### Crystals that contain tantalum: density and mean nearest-neighbour distance

The following 9 crystals that contain tantalum were calculated with SevenNet-0, using SevenNet. For each crystal the table shows the density and mean nearest-neighbour distance.

| crystal | structure | density (g/cm³) | mean nearest-neighbour distance (Å) |
|---|---|---|---|
| TaSi5Ge2C4 | P3m1 | 5.19 | 2.01 |
| HfTaRe | Imma | 16.13 | 2.81 |
| TaIr3 | P6_3/mmc | 20.71 | 2.73 |
| Ta2O5 | Pbam | 5.65 | 1.87 |
| Ba3TiTa2O9 | P-3m1 | 7.69 | 2.21 |
| TiTaN2 | P4/mmm | 10.40 | 2.17 |
| Li16Ta2N8O | R-3 | 3.76 | 2.01 |
| Ba2TaBiO6 | R-3 | 7.77 | 2.20 |
| TaNbB2O8 | I-4m2 | 6.40 | 1.58 |

The density is highest for TaIr3 (20.71 g/cm³) and lowest for Li16Ta2N8O (3.76 g/cm³). Crystals with a higher density mostly have a larger mean nearest-neighbour distance as well, though this is a tendency and not a strict rule. Compare TaNbB2O8 with Li16Ta2N8O. Although TaNbB2O8 has the higher density (6.40 g/cm³ versus 3.76 g/cm³), its mean nearest-neighbour distance of 1.58 Å is smaller than the 2.01 Å of Li16Ta2N8O. The 5 crystals that contain oxygen have a mean density of 6.25 g/cm³, compared with 13.11 g/cm³ for the others.